Below are elastic constant C11, elastic constant C12 and Young's modulus of 14 crystals that contain manganese. The values come from MACE-MPA-0 calculations run in MACE 0.3.16.

```
crystal         structure  C11 (GPa)  C12 (GPa)  Young's modulus (GPa)
Mn2GaCo4Si           R-3m     353.87        116                    257
MnNi3          Cu3Au type     285.88        144                    255
Mn3AlCo4            Im-3m     272.61        141                    266
MnCo3Ni3Pt          P-4m2     271.74        138                    257
MnCo2Ni2CuPt2      P4/mmm     261.34        158                    220
MnCdO2               R-3m     232.81        125                    135
Mn3Co3AsP2          P-62m     230.05         72                    179
Ba2MnCrO6          P4/mmm     208.90         83                    170
Mn3Al5Ag2          P4/mmm     200.69         65                    113
Mn2Zn3Ni           P4/mmm     181.57         52                    136
Mn2FeGe             F-43m     178.62        117                    181
MnNiS2               R-3m     124.24         45                    101
MnPtBi           P4_2/mmc     120.08         62                     68
Mn2HgS3              P3m1      63.04         33                     31
```

The highest Young's modulus in the table belongs to Mn3AlCo4 (266 GPa), the lowest to Mn2HgS3 (31 GPa). The table shows a tendency for elastic constant C11 to follow Young's modulus. Crystals with a higher Young's modulus mostly have a higher elastic constant C11. The tendency does not hold for Mn2FeGe and MnCdO2. Despite a higher Young's modulus (181 GPa against 135 GPa), Mn2FeGe has a lower elastic constant C11, 178.62 GPa against 232.81 GPa.